The table lists mean nearest-neighbour distance, density and lattice parameter c for 7 crystals of space group Cmcm, calculated with SG4 in VASP 6.6.1.

```
crystal  mean nearest-neighbour distance (Å)  density (g/cm³)   c (Å)
AlSb                                  2.8019             5.50  5.2091
Pt                                    2.7167            21.49  4.6987
YBiSeO2                               2.4426             7.76  5.4141
AlGa                                  2.6939             4.49  4.8648
BaAsF                                 2.5780             5.54  4.2998
AlAs                                  2.6132             4.72  5.2311
In                                    3.2290             7.46  5.2915
```

Of all entries, YBiSeO2 shows the largest lattice parameter c (5.4141 Å) and BaAsF the smallest (4.2998 Å). In this set, density does not follow lattice parameter c in any clear way.